### The minimum optical phonon frequency and longitudinal speed of sound of crystals that contain nitrogen

Below are calculated values for 7 crystals that contain nitrogen. The table gives the minimum optical phonon frequency and longitudinal speed of sound, computed with WC in SIESTA.

```
crystal,structure,min. optical phonon at Γ (cm⁻¹),longitudinal speed of sound (km/s)
Mg3BN3,P4/mmm,148.40,8.3
MgGeN2,R3m,146.44,7.1
Zr2N2O,I4/mmm,157.11,7.0
SrLi4N2,I4_1/amd,72.22,6.4
YIn2N3,P-3m1,102.30,6.4
HfCdN2,I4_1/amd,-52.71,5.5
Cd3BN3,P4/mmm,51.76,4.9
```

The longitudinal speed of sound is highest for Mg3BN3 (8.3 km/s) and lowest for Cd3BN3 (4.9 km/s). Crystals with a higher minimum optical phonon frequency mostly have a higher longitudinal speed of sound as well. An exception to the trend: Zr2N2O has a higher minimum optical phonon frequency than Mg3BN3 (157.11 cm⁻¹ against 148.40 cm⁻¹), but a lower longitudinal speed of sound (7.0 km/s against 8.3 km/s).

Imaginary phonon frequencies are shown in the table with a negative sign. Any such value means that this form of the structure is not stable.